This section treats 8 crystals with the Heusler structure. The table gives their volume per atom, elastic constant C11 and elastic constant C44, each computed with r2SCAN in VASP.

<table>
<tr><th>crystal</th><th>volume per atom (Å³)</th><th>C11 (GPa)</th><th>C44 (GPa)</th></tr>
<tr><td>LaTlHg2</td><td>26.753</td><td>61</td><td>20.11</td></tr>
<tr><td>LaAlHg2</td><td>24.437</td><td>77</td><td>0.95</td></tr>
<tr><td>MgCdAg2</td><td>18.317</td><td>90</td><td>55.29</td></tr>
<tr><td>CdAg2Au</td><td>18.054</td><td>99</td><td>55.22</td></tr>
<tr><td>NbAlRu2</td><td>14.576</td><td>438</td><td>129.13</td></tr>
<tr><td>MgNi2Sb</td><td>14.258</td><td>160</td><td>75.77</td></tr>
<tr><td>ScTaFe2</td><td>14.233</td><td>387</td><td>82.49</td></tr>
<tr><td>AlCu2Ru</td><td>12.665</td><td>184</td><td>111.27</td></tr>
</table>

Among these crystals, LaTlHg2 has the largest volume per atom, 26.753 Å³, and AlCu2Ru the smallest, 12.665 Å³. As a rule, though not without exception, the crystals with the larger volume per atom show the lower elastic constant C11.

One exception concerns NbAlRu2 and AlCu2Ru: NbAlRu2 has the larger volume per atom, 14.576 Å³ compared with 12.665 Å³, but its elastic constant C11, 438 GPa, is higher than the 184 GPa of AlCu2Ru. The volume per atom hardly separates MgNi2Sb from ScTaFe2 (14.258 Å³ against 14.233 Å³), but the elastic constant C11 does: 160 GPa for MgNi2Sb, 387 GPa for ScTaFe2.